Computed surface energy, electron affinity and ionisation energy of selected films that contain oxygen

Below are the surface energy, electron affinity and ionisation energy of 13 films that contain oxygen. They were calculated, not measured. The method was PBEsol, and the program was VASP.

```
crystal,crystal structure,film,surface energy (J/m²),electron affinity (eV),ionisation energy (eV)
Cs2O(11-20),R-3m,8.3 Å,0.19,1.291,2.1
CaMoO4(101),I4_1/a,14.2 Å,0.59,2.672,6.2
Sc2O3(11-20),R-3,8.1 Å,1.41,2.741,6.4
TiAlBi2O6(11-20),R-3,5.5 Å,0.61,3.510,3.6
SiO2(001),C2/c,3.4 Å,0.86,3.680,8.4
MgNiO2(11-20),R-3m,4.5 Å,1.89,3.932,4.0
TiWO4(001),P2_1/c,4.9 Å,1.01,4.450,4.8
TiO2(001),Pbcn,4.9 Å,1.04,4.502,7.0
W2CO(11-20),P3m1,7.3 Å,1.02,4.534,4.6
Ta2ZnO6(100),P4_2/mnm,9.5 Å,1.00,4.552,7.7
In2AgAuO4(11-20),P-6m2,4.9 Å,0.97,4.645,4.7
BiVO4(100),P4/nbm,5.6 Å,0.19,5.125,7.5
Cd2As2O7(110),C2/m,10.9 Å,0.48,5.356,7.3
```

A crystal's ionisation energy gives no clear hint of its surface energy in this set.